**Crystals that contain carbon: volume per atom, density and formation energy**

Below are the volume per atom, density and formation energy for 11 crystals that contain carbon, calculated with PBEsol as implemented in VASP.

| crystal | volume per atom (Å³) | density (g/cm³) | formation energy (eV/atom) |
|---|---|---|---|
| Ta3CrCN3 (Pm) | 10.1 | 13.3 | -0.96 |
| WMoC2 (R-3m) | 10.2 | 12.3 | 0.14 |
| TiTa2C3 (I4/mmm) | 10.7 | 11.6 | -0.80 |
| TiNbWC2 (R3m) | 11.9 | 9.7 | -0.56 |
| NbRu4MoC6 (P-6m2) | 10.0 | 9.2 | 0.28 |
| CuRuBC (Amm2) | 9.0 | 8.7 | 0.40 |
| Ge6C5 (C2/m) | 11.6 | 6.5 | 1.08 |
| Si3Sn4C9 (P3m1) | 12.9 | 5.4 | 0.93 |
| Zr3Si5Ge4C4 (Pm) | 14.9 | 5.3 | -0.06 |
| Si9GeC2 (Pm) | 16.3 | 3.0 | 0.16 |
| Ca3Mg5C16 (Fmmm) | 14.3 | 2.1 | 0.35 |

The density spans from 2.1 g/cm³ for Ca3Mg5C16 up to 13.3 g/cm³ for Ta3CrCN3. On the whole, a higher density goes along with a smaller volume per atom in this set. The trend breaks for WMoC2 relative to CuRuBC, where a higher density (12.3 g/cm³ rather than 8.7 g/cm³) comes with a volume per atom that is larger, namely 10.2 Å³ rather than 9.0 Å³. Even with a larger volume per atom, WMoC2 is denser than CuRuBC, because the atoms in WMoC2 are heavier on average (76 u against 47 u). Density is mean atomic mass divided by volume per atom, so the mass difference is what decides it. Splitting the table, the 3 crystals that contain silicon come to a mean density of 4.6 g/cm³, and the others to 9.2 g/cm³.